Table of density of states near the Fermi level, density, minimum optical phonon frequency and maximum zone-centre phonon frequency without LO shift for crystals that contain hafnium

Using SIESTA and PBE, the density of states near the Fermi level, density, minimum optical phonon frequency and maximum zone-centre phonon frequency without LO shift were calculated for 6 crystals that contain hafnium, as listed in the table below.

```
crystal                DOS within 0.2 eV of the Fermi level (states/eV per atom)  density (g/cm³)  min. optical phonon at Γ (cm⁻¹)  max. phonon at Γ, no LO shift (cm⁻¹)
HfMoN2 (Pmm2)                                                                0.1             11.4                            183.8                                603.99
HfWSe8 (P422)                                                                0.3              6.9                             91.6                                213.06
LuZrHf2 (Pmm2)                                                               0.8             10.9                             69.2                                154.52
HfAgSn (half-Heusler)                                                        0.6              8.9                             93.6                                150.62
LaZrHf2 (Pmm2)                                                               1.2              9.5                             55.8                                149.83
ZrHf (R-3m)                                                                  1.5              9.8                             64.3                                120.94
```

The highest density belongs to HfMoN2, and the lowest to HfWSe8. Sorting the crystals by maximum zone-centre phonon frequency without LO shift does not bring any clear order into the density.